## Table of elastic constant C11, lattice parameter a and elastic constant C12 for crystals of space group Fd-3m that contain oxygen

This table collects calculated elastic constant C11, lattice parameter a and elastic constant C12 for 8 crystals of space group Fd-3m that contain oxygen, obtained with MACE-MPA-0 in MACE.

```
crystal   C11 (GPa)    a (Å)  C12 (GPa)
KTe2O6          160  10.5008       66.1
Lu2Zr2O7        315  10.4548       91.6
Lu2Hf2O7        359  10.3775      110.5
Sn2As2O7        294  10.3612       82.4
Sc2Sn2O7        388  10.2121      112.4
Lu2Ti2O7        358  10.0328      116.8
Lu2Si2O7        430   9.5482      121.2
MgNiO2          289   8.5225      106.1
```

The largest lattice parameter a in the table belongs to KTe2O6 (10.5008 Å), the smallest to MgNiO2 (8.5225 Å). Most crystals with a larger lattice parameter a show a lower elastic constant C12, although the pattern is not strict. Compare Sc2Sn2O7 and MgNiO2: the lattice parameter a is 10.2121 Å for Sc2Sn2O7 and 8.5225 Å for MgNiO2, yet the elastic constant C12 of Sc2Sn2O7, 112.4 GPa, is higher than that of MgNiO2, 106.1 GPa. Replacing one element by the next in its group does not move the lattice parameter a in one direction: Lu2Ti2O7 10.0328 Å, Lu2Zr2O7 10.4548 Å, Lu2Hf2O7 10.3775 Å.